Computed densities of states near the Fermi level for crystals that contain carbon

Calculations with WC in FLEUR MaX-R8.1 have now been completed for 10 crystals that contain carbon, and the table presents the resulting densities of states near the Fermi level. The geometries were not relaxed in the present calculations. They had been relaxed earlier with PBE. The mean atomic mass listed in the table is not a result of the calculations but follows directly from the chemical formula.

| crystal | structure | DOS within 0.2 eV of the Fermi level (states/eV per atom) | mean atomic mass (u) |
|---|---|---|---|
| HfTa2NbV2C4 | Pm | 0.3 | 78.3 |
| Hf3VCN3 | Amm2 | 0.4 | 80.1 |
| Ta2Nb3C2N3 | Amm2 | 0.5 | 70.7 |
| ZnNi3C | Pm-3m | 0.8 | 50.7 |
| HfTaC2 | R-3m | 0.2 | 95.9 |
| Ti3WCN3 | P3m1 | 0.7 | 47.7 |
| HfNbCN | R3m | 0.3 | 74.4 |
| MgNi3C | Pm-3m | 0.9 | 42.5 |
| Ti2CN | Pmm2 | 0.8 | 30.4 |
| NbW3C4 | P4/mmm | 0.5 | 86.6 |

- On the whole, density of states near the Fermi level and mean atomic mass move in opposite directions across the table, although individual crystals depart from this.
- This does not hold for NbW3C4 and HfNbCN. The density of states near the Fermi level is 0.5 states/eV per atom for NbW3C4 and 0.3 states/eV per atom for HfNbCN, while the mean atomic mass is 86.6 u and 74.4 u, so the mean atomic mass of NbW3C4 is higher.
- A distinction can be drawn between the 4 crystals that contain hafnium, with a mean density of states near the Fermi level of 0.3 states/eV per atom, and the rest, with 0.7 states/eV per atom.
- Among all entries, the density of states near the Fermi level is highest for MgNi3C, with 0.9 states/eV per atom, and lowest for HfTaC2, with 0.2 states/eV per atom.